### Calculated mean nearest-neighbour distance and density of crystals of space group Pmmn

Calculations with PET-OMat-S in UPET provided the mean nearest-neighbour distance and density of 12 crystals of space group Pmmn, which are summarized in the table below. Only the mean atomic mass is not a calculated quantity here. It is fixed by the formula.

```
crystal    mean nearest-neighbour distance (Å)  mean atomic mass (u)  density (g/cm³)
InAs                                     2.896                 94.87              6.7
HfTiO4                                   1.978                 48.39              7.5
Sc4GaInN6                                2.211                 37.37              5.4
FePd3                                    2.722                 93.78             10.6
Ti2SiC                                   2.189                 33.96              4.2
ScInN2                                   2.264                 46.95              6.3
Pb2SeS                                   3.019                131.36              7.6
MgCu2O3                                  1.943                 33.23              5.3
Ti2CN                                    2.134                 30.44              5.1
Cu3Bi                                    2.595                 99.90             10.1
Ta2O5                                    1.943                 63.13              7.4
Ni3Sb                                    2.581                 74.46              9.6
```

The highest density in the table belongs to FePd3, at 10.6 g/cm³, and the lowest to Ti2SiC, at 4.2 g/cm³. When the crystals are compared pairwise, the one with the higher density mostly has the higher mean atomic mass too. Not every pair follows the rule. For FePd3 the density is 10.6 g/cm³ and for Pb2SeS it is 7.6 g/cm³, yet the mean atomic mass of FePd3 (93.78 u) is lower than that of Pb2SeS (131.36 u). The lower density of Pb2SeS comes entirely from the room its atoms occupy. Its volume per atom is 28.55 Å³, whereas that of FePd3 is 14.69 Å³, and this more than offsets the heavier atoms of Pb2SeS, because density is mean atomic mass divided by volume per atom. If the table is split into the 3 crystals that contain nitrogen and the remainder, the mean density is 5.6 g/cm³ in the first group and 7.7 g/cm³ in the second.